The density, elastic constant C12 and shear modulus of 9 crystals of space group P31m were calculated with PET-MAD-S 1.6, using UPET 0.3.1, and are given in the table.

\begin{tabular}{lrrr}
\hline
crystal & density (g/cm³) & C12 (GPa) & shear modulus (GPa) \\
\hline
B6P5N & 3.04 & 79 & 174 \\
AlB5P5N & 2.94 & 72 & 133 \\
TiWN & 11.31 & 169 & 108 \\
TiMoC & 6.82 & 133 & 104 \\
AlMoC & 6.25 & 81 & 102 \\
In5BN6 & 6.91 & 127 & 71 \\
Al2Ga3InP3N3 & 4.48 & 70 & 63 \\
Al6P5N & 2.48 & 64 & 56 \\
Ga5SbAs6 & 5.15 & 50 & 13 \\
\hline
\end{tabular}

- Of all entries, TiWN has the highest density, 11.31 g/cm³, and Al6P5N the lowest density, 2.48 g/cm³.
- Elastic constant C12 tends to be higher where density is higher.
- One exception: the density of Ga5SbAs6 is higher than that of AlB5P5N, 5.15 g/cm³ against 2.94 g/cm³, yet its elastic constant C12, 50 GPa, is lower than 72 GPa.
- For the 4 crystals that contain phosphorus, mean density is 3.24 g/cm³. For all others it is 7.29 g/cm³.